The ionisation energy and band gap of films with (11-20) faces

The table below lists the ionisation energy and band gap of 14 films with (11-20) faces, all calculated with PBE+D3(BJ) in CP2K. Before these calculations were made, the structures were relaxed with PBEsol, a different method.

| crystal | crystal structure | film | ionisation energy (eV) | band gap (eV) |
|---|---|---|---|---|
| LaZnAgAs2(11-20) | P3m1 | 6.4 Å | 3.8 | 0.36 |
| In5Sb2As3(11-20) | R3m | 6.6 Å | 4.8 | 0.30 |
| CuCl(11-20) | wurtzite | 3.7 Å | 4.9 | 1.69 |
| In2SbAs(11-20) | P3m1 | 6.7 Å | 5.0 | 0.72 |
| Mg2AsI(11-20) | R3m | 8.8 Å | 5.2 | 1.41 |
| Al3AsP2(11-20) | P3m1 | 5.9 Å | 5.4 | 0.30 |
| MgZnO2(11-20) | R3m | 6.5 Å | 5.7 | 2.06 |
| MgZn2O3(11-20) | P3m1 | 9.7 Å | 5.7 | 1.63 |
| MgZn3O4(11-20) | R3m | 8.1 Å | 5.7 | 1.58 |
| Zn3HgS4(11-20) | P3m1 | 9.6 Å | 5.8 | 1.72 |
| GaAlN2(11-20) | P3m1 | 6.3 Å | 5.9 | 2.33 |
| AlBiO3(11-20) | R-3 | 7.6 Å | 6.0 | 2.53 |
| InGaZnO4(11-20) | R3m | 6.6 Å | 6.4 | 1.63 |
| NaLiCl2(11-20) | R-3m | 11.3 Å | 6.5 | 4.72 |

As a broad tendency, the crystals with the higher ionisation energy are also those with the larger band gap, but the tendency admits exceptions. Compare InGaZnO4(11-20) with MgZnO2(11-20). The ionisation energy is 6.4 eV for InGaZnO4(11-20) and 5.7 eV for MgZnO2(11-20), so that of InGaZnO4(11-20) is higher. Even so, the band gap of InGaZnO4(11-20), 1.63 eV, is smaller than that of MgZnO2(11-20), 2.06 eV. The ionisation energy of InGaZnO4(11-20) (6.4 eV) is close to that of NaLiCl2(11-20) (6.5 eV). Their band gap, however, differs clearly, 1.63 eV against 4.72 eV. Taking the 5 crystals that contain arsenic on their own, we find a mean band gap of 0.62 eV. For the remaining crystals the mean is 2.21 eV.